Table of Fermi velocity and volume per atom for crystals that contain gold

For 8 crystals that contain gold, I calculated the Fermi velocity and volume per atom with PBE+D3(BJ) in CP2K 2026.2, and the results are in the table below.

```
crystal     structure  mean Fermi velocity (×10⁵ m/s)  volume per atom (Å³)
TlAuO2           R-3m                            3.30                 14.76
AgAu2Sb         P-6m2                            8.18                 21.69
AgAu2Bi         P-6m2                            8.52                 22.83
LiAu2          P6/mmm                           11.92                 17.06
In2Au    antifluorite                           11.48                 23.83
CdAu        CsCl type                           14.96                 18.54
CuAu2           P-3m1                           11.27                 15.53
AgAu2Sn         F-43m                            9.34                 18.91
```

Of all the crystals here, In2Au has the largest volume per atom (23.83 Å³) and TlAuO2 the smallest (14.76 Å³). I can't see any clear relation between the Fermi velocity and the volume per atom in this table. A mean volume per atom of 21.14 Å³ holds for the 3 crystals that contain silver, compared with 17.94 Å³ for the others.